# Calculated values of density of states near the Fermi level and density for crystals that contain germanium

This table collects our optB88-vdW results for the density of states near the Fermi level and density of 7 crystals that contain germanium. We run all calculations in SIESTA.

\begin{tabular}{lrrr}
\hline
crystal & structure & DOS within 0.2 eV of the Fermi level (states/eV per atom) & density (g/cm³) \\
\hline
SrPd2Ge2 & I4/mmm & 0.6 & 7.18 \\
HfTaSiGe & P2\_1/m & 0.4 & 11.15 \\
TaGe2 & P6\_222 & 0.4 & 10.81 \\
Ge2Sn3C & P3m1 & 0.3 & 5.77 \\
WMoSi2Ge2 & P4/mmm & 0.2 & 8.97 \\
Si4Ge2SnC3 & R3m & 0.1 & 4.38 \\
Ga2Ge2Se5 & P-3m1 & 0.1 & 5.41 \\
\hline
\end{tabular}

As a tendency, the table pairs a higher density of states near the Fermi level with a higher density. The tendency does not hold for SrPd2Ge2 and HfTaSiGe. Although SrPd2Ge2 has the higher density of states near the Fermi level of the two, 0.6 states/eV per atom against 0.4 states/eV per atom, its density of 7.18 g/cm³ is lower than the 11.15 g/cm³ of HfTaSiGe. Of all entries, HfTaSiGe shows the highest density (11.15 g/cm³) and Si4Ge2SnC3 the lowest density (4.38 g/cm³).